**Crystals of space group P6_3mc that contain selenium: calculated lattice parameter c, elastic constant C13 and density**

For 6 crystals of space group P6_3mc that contain selenium I calculated the lattice parameter c, elastic constant C13 and density with PBEsol, running the calculations in VASP. The results are in the table that follows.

| crystal | c (Å) | C13 (GPa) | density (g/cm³) |
|---|---|---|---|
| HgCdSe2 | 14.1235 | 37 | 6.824 |
| Hg2SeS | 13.9266 | 40 | 7.803 |
| MgHgSe2 | 13.8660 | 34 | 5.762 |
| ZnHgSe2 | 13.7456 | 39 | 6.878 |
| MgZnSe2 | 13.4376 | 36 | 4.237 |
| CuSeCN | 11.1532 | 32 | 3.640 |

As a tendency, the density and the elastic constant C13 rise together in this table. The tendency does not hold for MgHgSe2 and MgZnSe2. The density of MgHgSe2 is 5.762 g/cm³ and that of MgZnSe2 is 4.237 g/cm³, but the elastic constant C13 of MgHgSe2, 34 GPa, is lower than the 36 GPa of MgZnSe2. Of all the crystals here, Hg2SeS has the highest elastic constant C13 (40 GPa), while CuSeCN has the lowest (32 GPa).